Substitution energy and distance to the site's neighbours in silver-doped crystals

This table holds substitution energy and distance to the site's neighbours of 10 silver-doped crystals. Each value is a PET-OMat-S result from UPET 0.3.1.

```
crystal	crystal structure	defect	substitution energy (eV)	mean distance to neighbours (Å)
InTl	R-3m	Ag-doped, cell of 32 atoms	0.218	3.333
Cu	fcc	Ag-doped, cell of 27 atoms	0.461	2.614
FeNi4	I4/m	Ag-doped, cell of 30 atoms	1.156	2.577
Ni	fcc	Ag-doped, cell of 27 atoms	1.168	2.548
CdO	zinc blende	Ag-doped, cell of 32 atoms	2.838	2.275
MoP2	Cmc2_1	Ag-doped, cell of 36 atoms	3.538	2.623
MgZn2O3	P3m1	Ag-doped, cell of 48 atoms	3.574	2.251
Mg2Zn5O7	R3m	Ag-doped, cell of 42 atoms	3.585	2.264
Mg2GeO4	spinel	Ag-doped, cell of 56 atoms	6.530	2.239
SrF2	fluorite	Ag-doped, cell of 24 atoms	8.874	2.486
```

Ag-doped SrF2 has the highest substitution energy in the table, 8.874 eV. Ag-doped InTl has the lowest, 0.218 eV. As a rule, where the distance to the site's neighbours is larger, the substitution energy is lower. Against the trend, Ag-doped SrF2 has a larger distance to the site's neighbours than Ag-doped MgZn2O3, 2.486 Å against 2.251 Å, and a substitution energy that is higher, 8.874 eV against 3.574 eV. Also against the tendency: Ag-doped MoP2 has a larger distance to the site's neighbours than Ag-doped FeNi4 (2.623 Å and 2.577 Å), while its substitution energy is higher (3.538 eV and 1.156 eV). Nearly equal distance to the site's neighbours (2.275 Å for Ag-doped CdO, 2.239 Å for Ag-doped Mg2GeO4) comes here with clearly different substitution energy, 2.838 eV against 6.530 eV. All defects here are neutral, and atoms are exchanged with the pure elements.